## Crystals of three elements, maximum zone-centre phonon frequency without LO shift, elastic constant C13 and Young's modulus

Here are calculated maximum zone-centre phonon frequency without LO shift, elastic constant C13 and Young's modulus for 16 crystals of three elements. The calculations were done with PET-OMAD-S in UPET 0.3.1.

| crystal | structure | max. phonon at Γ, no LO shift (cm⁻¹) | C13 (GPa) | Young's modulus (GPa) |
|---|---|---|---|---|
| SrWSe4 | I4_1/a | 314 | 25.70 | 25.45 |
| CsLuS2 | R-3m | 256 | 26.54 | 52.94 |
| ZnSn2Se3 | P-3m1 | 167 | 47.30 | 55.45 |
| Ba3Sc2S6 | I4/mmm | 398 | 27.77 | 61.91 |
| Si2Ge2Sn | R3m | 453 | 43.21 | 78.29 |
| Sc3Si2Cl | P-3m1 | 360 | 43.36 | 78.50 |
| Al4InP5 | R3m | 462 | 43.87 | 99.88 |
| Al5B2As7 | R3m | 618 | 42.46 | 105.30 |
| Ba2SnO4 | I4/mmm | 592 | 67.33 | 133.69 |
| Ta2Nb2C3 | R3m | 693 | 173.78 | 174.84 |
| Ta2CuRu | P4mm | 216 | 172.77 | 199.19 |
| Hf2AlC | R-3m | 603 | 59.21 | 200.41 |
| LaIn2N3 | P-3m1 | 571 | 37.02 | 237.11 |
| VWC | I-4m2 | 830 | 175.24 | 245.37 |
| HfV4Si3 | I4/mcm | 485 | 86.18 | 245.60 |
| TaNb2C3 | P-6m2 | 608 | 159.88 | 305.56 |

Elastic constant C13 ranges from 25.70 GPa for SrWSe4 up to 175.24 GPa for VWC. Where the Young's modulus is higher, the elastic constant C13 is usually higher too. One exception is LaIn2N3: its Young's modulus is higher than that of ZnSn2Se3 (237.11 GPa against 55.45 GPa), yet its elastic constant C13 is lower (37.02 GPa against 47.30 GPa). Mean elastic constant C13: 168.81 GPa for the 3 crystals that contain tantalum, 55.78 GPa for all others. I would not tell VWC and HfV4Si3 apart by Young's modulus (245.37 GPa and 245.60 GPa), but their elastic constant C13 values, 175.24 GPa and 86.18 GPa, differ clearly.